### Effective hole mass, mean nearest-neighbour distance and band gap of crystals that contain aluminium

In the table, 11 crystals that contain aluminium are given with their effective hole mass, mean nearest-neighbour distance and band gap, which were obtained from PBE calculations in VASP.

| crystal | structure | hole mass (mₑ) | mean nearest-neighbour distance (Å) | band gap (eV) |
|---|---|---|---|---|
| Al2BN3 | P6_3mc | 0.87 | 1.7283 | 4.3 |
| LaAl2BiO6 | R3 | 2.48 | 2.0185 | 3.2 |
| BaZrAl2O6 | R32 | 1.10 | 2.0165 | 3.0 |
| Sc5Al3N8 | P3m1 | 6.75 | 1.9856 | 2.9 |
| AlGaBi2O6 | R-3 | 1.13 | 2.0420 | 2.6 |
| AlIn5WO12 | P1 | 3.35 | 1.9924 | 2.1 |
| Al2In4AsP5 | Pm | 0.37 | 2.4757 | 0.8 |
| Al5SbP4 | Imm2 | 0.35 | 2.4118 | 0.6 |
| NbAlC2 | P6_3mc | 0.74 | 2.0143 | 0.6 |
| AlGa4As5 | I-4m2 | 0.08 | 2.4872 | 0.4 |
| Al3BAs4 | Cm | 0.20 | 2.2974 | 0.3 |

For Al2BN3, a band gap of 4.3 eV is calculated, which is the largest in the table. The smallest band gap is that of Al3BAs4, 0.3 eV. Crystals with a larger effective hole mass tend to have a larger band gap as well. An exception is found for AlIn5WO12 and Al2BN3: the effective hole mass of AlIn5WO12 is larger (3.35 mₑ against 0.87 mₑ), yet its band gap is smaller (2.1 eV against 4.3 eV). For Sc5Al3N8 and LaAl2BiO6, too, the tendency does not hold. The effective hole mass of Sc5Al3N8 is larger (6.75 mₑ against 2.48 mₑ), but a band gap of 2.9 eV is calculated for Sc5Al3N8, which is smaller than the 3.2 eV obtained for LaAl2BiO6. The 3 crystals that contain arsenic have a mean band gap of 0.5 eV, the others one of 2.4 eV.